The table below lists substitution energy, change in volume per atom and distance to the site's neighbours for 8 point defects in crystals that contain tin. All values were calculated with PBE in Quantum ESPRESSO.

```
crystal   crystal structure                      defect  substitution energy (eV)  change in volume (%)  mean distance to neighbours (Å)
La3Sn            Cu3Au type  Al-doped, cell of 32 atoms                       1.1                −0.401                             3.55
AuSn              NiAs type  Sb-doped, cell of 32 atoms                       0.2                 0.410                             2.93
SnS2                  Fd-3m  Cl-doped, cell of 24 atoms                      −0.5                 1.091                             2.81
CdSnS3                  R-3  Tl-doped, cell of 30 atoms                       1.1                 2.132                             2.75
Cd2SnO4                Imma   P-doped, cell of 28 atoms                       4.3                 3.386                             2.48
Si3Sn                   R3m   P-doped, cell of 28 atoms                       0.5                −0.115                             2.43
Zr3Sn3N8               R-3m   O-doped, cell of 28 atoms                      −2.0                 0.796                             2.26
SrSnO3     cubic perovskite  Ni-doped, cell of 40 atoms                       3.7                −2.458                             1.95
```

The change in volume per atom ranges from −2.458 % for Ni-doped SrSnO3 to 3.386 % for P-doped Cd2SnO4. The distance to the site's neighbours does not follow the change in volume per atom in any clear way in this set. The defect energies assume neutral defects. Atoms added or removed come from or go to the pure elements.